### Densities of states near the Fermi level for crystals of three elements

The table below lists the densities of states near the Fermi level of 8 crystals of three elements, calculated with PBEsol+D3(BJ) in GPAW. With PBEsol, the crystal structures had been relaxed prior to the calculations reported here. The mean atomic mass is not a result of the calculations but follows directly from the formula.

```
crystal	structure	DOS within 0.2 eV of the Fermi level (states/eV per atom)	mean atomic mass (u)
GaCu6Sn	Pmm2	0.28	71.2
GaCu6Ge	Pmm2	0.28	65.5
GaCu6Si	Pmm2	0.27	59.9
Cd3SnS4	Cmmm	0.14	73.0
Ga2CO	P3m1	0.12	41.9
GaCu6Pb	Pmm2	0.29	82.3
Zn3SbP	Pmm2	0.18	69.8
AlGaAu	half-Heusler	0.29	97.9
```

Split by whether they contain copper, the crystals give mean values of density of states near the Fermi level of 0.28 states/eV per atom for the 4 that do and 0.18 states/eV per atom for those that do not. Crystals with a higher mean atomic mass mostly have a higher density of states near the Fermi level as well. For Cd3SnS4 and GaCu6Ge, the tendency is reversed. Although Cd3SnS4 has the higher mean atomic mass (73.0 u against 65.5 u), its density of states near the Fermi level of 0.14 states/eV per atom is lower than that of GaCu6Ge, 0.28 states/eV per atom.